### Table of Young's modulus and minimum optical phonon frequency for crystals of three elements

The following table reports calculated Young's modulus and minimum optical phonon frequency for 9 crystals of three elements. The calculations were made with PBE, and VASP 6.6.1 was used throughout.

| crystal | Young's modulus (GPa) | min. optical phonon at Γ (cm⁻¹) |
|---|---|---|
| ZrGeO4 (P4/nbm) | 199 | 138 |
| Al2CuRu (P4/mmm) | 212 | 135 |
| VAlC2 (P3m1) | 157 | 124 |
| WMoC (P2_1/c) | 415 | 110 |
| Na2CdGe (F-43m) | 35 | 98 |
| MnWAs (P4/nmm) | 99 | 91 |
| La3InN (Pm-3m) | 105 | 80 |
| Na2LiSn (P6_3/mmc) | 20 | 48 |
| Zn2PbN2 (P-3m1) | 129 | -105 |

The highest minimum optical phonon frequency in the table belongs to ZrGeO4 (138 cm⁻¹). The lowest is that of Zn2PbN2 (-105 cm⁻¹). A tendency is apparent: the Young's modulus is mostly higher in those crystals where the minimum optical phonon frequency is higher. Compare Na2CdGe and Zn2PbN2: the minimum optical phonon frequency is higher for Na2CdGe (98 cm⁻¹ against -105 cm⁻¹), whereas the Young's modulus of Na2CdGe is lower (35 GPa against 129 GPa). This does not follow the tendency. The table lists phonon frequencies, with imaginary frequencies entered as negative numbers. Any such entry signifies that the structure is not stable as it stands.